## Single layers: density of states near the Fermi level, band gap and mean nearest-neighbour distance

For 9 single layers we tabulate the density of states near the Fermi level, band gap and mean nearest-neighbour distance. These are computed results, obtained with rVV10 using VASP 6.6.1.

```
crystal      DOS within 0.2 eV of the Fermi level (states/eV per atom)  band gap (eV)  mean nearest-neighbour distance (Å)
In2SnTe2Se2                                                        0.3           0.00                               2.9087
ReMoSeS3                                                           0.6           0.00                               2.4430
TiReSeS3                                                           0.3           0.00                               2.4329
CdAgSb3                                                            0.4           0.00                               2.9303
TiSnSe4                                                            0.2           0.00                               2.6361
FeI2                                                               1.1           0.00                               2.8515
ReWSeS3                                                            0.5           0.00                               2.4472
CrGa2S4                                                            0.4           0.00                               2.3318
NbS2                                                               0.7           0.00                               2.5142
```

Sorting the crystals by mean nearest-neighbour distance does not bring any clear order to the density of states near the Fermi level. Of the crystals listed, CdAgSb3 has the largest mean nearest-neighbour distance (2.9303 Å) and CrGa2S4 the smallest (2.3318 Å).